The following table gives the volume per atom and density of 10 crystals that contain fluorine, as calculated in SevenNet 0.13.0 with SevenNet-l3i5. The mean atomic mass in the table is not a result of the calculations. It follows directly from the formula.

```
crystal    structure  volume per atom (Å³)  density (g/cm³)  mean atomic mass (u)
CoNiF4          Cmmm                  11.8              4.5                 32.27
KZnCO3F        P-6m2                  13.1              3.3                 26.21
Cs2NaFeF6      Fm-3m                  17.4              4.4                 45.86
CuF         wurtzite                  11.8              5.8                 41.27
LuSF            R-3m                  18.4              6.8                 75.34
YF3        ReO3 type                  21.3              2.8                 36.48
NaLi2F3         Immm                  10.1              2.6                 15.64
SrPbF4          R-3m                  17.4              5.9                 61.80
Tl3RuF6        Fm-3m                  20.3              6.8                 82.82
Sc3C2F         P-3m1                  13.4              3.7                 29.65
```

In most cases, a higher mean atomic mass goes together with a larger volume per atom. One exception: SrPbF4 has a higher mean atomic mass than YF3 (61.80 u against 36.48 u), while the volume per atom of SrPbF4 is smaller (17.4 Å³ against 21.3 Å³). The same departure from the tendency is seen for CuF relative to Sc3C2F. CuF has a higher mean atomic mass, 41.27 u as opposed to 29.65 u. Its volume per atom is nevertheless smaller, at 11.8 Å³ compared with 13.4 Å³ for Sc3C2F. At the upper end of the volume per atom values is YF3, with 21.3 Å³. At the lower end is NaLi2F3, with 10.1 Å³.